### Calculated density, minimum direct gap, effective electron mass and minimum optical phonon frequency for crystals that contain oxygen

We calculated the density, minimum direct gap, effective electron mass and minimum optical phonon frequency of 14 crystals that contain oxygen with PBEsol, using the unnamed code, and collected the results in the table below.

```
crystal                density (g/cm³)  minimum direct gap (eV)  electron mass (mₑ)  min. optical phonon at Γ (cm⁻¹)
Ba2ScAl3O8 (P3)                   4.03                      3.9                0.45                            -65.5
LaYGa2O6 (P4/mmm)                 6.87                      3.5                0.54                           -147.8
Na2La2Zr3O10 (I4/mmm)             5.13                      3.3                1.02                           -149.3
Mg3Zn2O5 (C2/m)                   4.96                      3.3                0.29                            125.3
Ca3BPO3 (P6_3/mmc)                2.71                      2.5                0.31                             80.9
Hf2GeO6 (P-3m1)                   9.52                      2.2                0.80                             55.1
SiGe2SnO8 (Immm)                  5.97                      2.0                0.26                            100.7
KNa2LiO2 (I4mm)                   2.11                      1.9                0.38                             51.5
ScAuO2 (R-3m)                     8.40                      1.8                0.35                            111.2
Nb2MoO8 (Cmm2)                    4.45                      1.7                1.24                           -280.8
TaSbO5 (P2/m)                     6.65                      1.6                0.42                            -83.9
Sr2Ca2Bi2O (Imm2)                 5.72                      0.9                0.20                             48.8
MgZnCdO3 (Cm)                     5.29                      0.8                0.18                             86.2
SiGeSnPbO8 (Imm2)                 7.12                      0.5                0.17                             65.8
```

The effective electron mass tended to fall as the minimum optical phonon frequency rose. One deviation concerned Mg3Zn2O5 and SiGeSnPbO8. Although Mg3Zn2O5 had the higher minimum optical phonon frequency, with 125.3 cm⁻¹ against 65.8 cm⁻¹, its effective electron mass (0.29 mₑ) was larger than that of SiGeSnPbO8 (0.17 mₑ). Among these crystals, the minimum optical phonon frequency was highest for Mg3Zn2O5, with 125.3 cm⁻¹, and lowest for Nb2MoO8, with -280.8 cm⁻¹. The crystals LaYGa2O6 and Na2La2Zr3O10 had nearly the same minimum optical phonon frequency (-147.8 cm⁻¹ and -149.3 cm⁻¹) but clearly different values of effective electron mass (0.54 mₑ and 1.02 mₑ). Imaginary phonon frequencies were listed as negative values in the table, and their presence showed that the structure was unstable in the form considered. The calculations did not show that all of the crystals can be prepared. Some of them exist only on paper.